Formation energy, mean nearest-neighbour distance and shear modulus of crystals that contain zirconium

The table below covers 16 crystals that contain zirconium. The formation energy, mean nearest-neighbour distance and shear modulus in it were calculated with SevenNet-0+D3(BJ), using SevenNet 0.13.0.

\begin{tabular}{lrrr}
\hline
crystal & formation energy (eV/atom) & mean nearest-neighbour distance (Å) & shear modulus (GPa) \\
\hline
ZrHfI8 (P2) & -1.2737 & 2.7857 & 6 \\
ZrTiCl8 (P2) & -1.8362 & 2.3384 & 7 \\
ZrHf3Se8 (P-42m) & -1.1961 & 2.6891 & 12 \\
ZrPtSe4 (P2/m) & -0.8065 & 2.5687 & 14 \\
ZrHfSn2S8 (Pm) & -1.1024 & 2.5578 & 21 \\
ZrSiN2O (Cc) & -1.8143 & 1.7357 & 40 \\
BaZr2O5 (C2/m) & -3.3068 & 2.1178 & 49 \\
Zr3HfO8 (C2/c) & -3.4583 & 2.0761 & 55 \\
NaZr2BiO6 (P4/mmm) & -2.5099 & 2.2258 & 57 \\
Zr3PbO8 (Cmmm) & -2.7488 & 2.1248 & 69 \\
Sc4Zr3O12 (R-3) & -3.4972 & 2.0705 & 78 \\
Zr2SiSnO8 (Imm2) & -2.7148 & 1.9231 & 81 \\
ZrHfGe2O8 (I-4) & -2.6792 & 1.8475 & 83 \\
Sc4ZrTi2O12 (R-3) & -3.4148 & 2.0047 & 84 \\
Zr2SiSnO8 (Cmm2) & -2.7312 & 1.9316 & 94 \\
Ba3ZrHf2O9 (P-3m1) & -3.4624 & 2.2654 & 98 \\
\hline
\end{tabular}

The shear modulus spans from 6 GPa for ZrHfI8 up to 98 GPa for Ba3ZrHf2O9. If you sort by shear modulus, the formation energy mostly goes down, so a higher shear modulus tends to come with a lower formation energy. If you compare ZrHfGe2O8 with Zr3HfO8, it goes against the trend. ZrHfGe2O8 has the higher shear modulus (83 GPa against 55 GPa), and still its formation energy (-2.6792 eV/atom) is higher than that of Zr3HfO8 (-3.4583 eV/atom). For the shear modulus, the 11 crystals that contain oxygen give a mean of 72 GPa, and all the others a mean of 12 GPa.